## Effective electron mass, effective hole mass, minimum direct gap and mean nearest-neighbour distance of crystals that contain sulfur

The table below lists the effective electron mass, effective hole mass, minimum direct gap and mean nearest-neighbour distance of 7 crystals that contain sulfur, all calculated with MS2 in GPAW.

\begin{tabular}{lrrrr}
\hline
crystal & electron mass (mₑ) & hole mass (mₑ) & minimum direct gap (eV) & mean nearest-neighbour distance (Å) \\
\hline
MgS (rock salt) & 0.354 & 0.533 & 4.68 & 2.594 \\
MgIn2S4 (spinel) & 0.394 & 0.774 & 2.26 & 2.510 \\
In2CdS4 (spinel) & 0.141 & 0.970 & 1.86 & 2.563 \\
Zn5CdSe2S4 (P3m1) & 0.158 & 0.396 & 1.74 & 2.364 \\
Ga4SeC2S (I-4) & 0.262 & 0.285 & 1.67 & 2.123 \\
MgHgS2 (P-4m2) & 0.182 & 0.426 & 1.48 & 2.480 \\
GaCuS2 (P6\_3/mmc) & 0.298 & 0.652 & 0.93 & 2.221 \\
\hline
\end{tabular}

In this set, the minimum direct gap was largest for MgS, with 4.68 eV, and smallest for GaCuS2, with 0.93 eV. On the whole, the mean nearest-neighbour distance was larger where the minimum direct gap was larger, although the tendency was not strict. Against this tendency, MgIn2S4 had a larger minimum direct gap than In2CdS4 (2.26 eV against 1.86 eV) but a mean nearest-neighbour distance that was smaller (2.510 Å against 2.563 Å). Among the crystals in the table, 3 contain magnesium. Their mean minimum direct gap came to 2.81 eV, while the remaining crystals averaged 1.55 eV.